### Comparing mean nearest-neighbour distance and surface energy across films with (001) faces

I calculated the mean nearest-neighbour distance and surface energy of 15 films with (001) faces with PBEsol. The program used was VASP. The results are collected in the table.

```
crystal	crystal structure	film	mean nearest-neighbour distance (Å)	surface energy (J/m²)
AgReO4(001)	I4_1/a	8.5 Å	1.87	0.22
SrCO3(001)	Pnma	12.6 Å	1.54	0.63
TeO2(001)	P4_12_12	9.3 Å	1.89	0.63
ZrS2(001)	P2_1/c	6.2 Å	2.42	0.63
CdO(001)	rock salt	14.1 Å	2.35	0.68
PdSb2(001)	C2/c	6.0 Å	2.67	0.83
Ni3Sn4(001)	C2/m	15.0 Å	2.55	1.08
TiO2(001)	I4_1/amd	9.6 Å	1.93	1.19
NiAs2(001)	C2/c	13.1 Å	2.28	1.21
NbNO(001)	P2_1/c	7.6 Å	1.93	1.61
BeO(001)	P4_2/mnm	6.7 Å	1.58	1.92
SiO2(001)	P4_12_12	5.3 Å	1.57	2.06
TiMo2(001)	Fmmm	19.7 Å	2.64	2.87
ZrTi2N3(001)	Immm	9.2 Å	2.09	3.02
CoB(001)	Pnma	3.9 Å	1.86	3.50
```

In this table, the mean nearest-neighbour distance and the surface energy are not clearly related. The table spans values of the mean nearest-neighbour distance from 1.54 Å to 2.67 Å. The top value is found for PdSb2(001). The bottom value is found for SrCO3(001).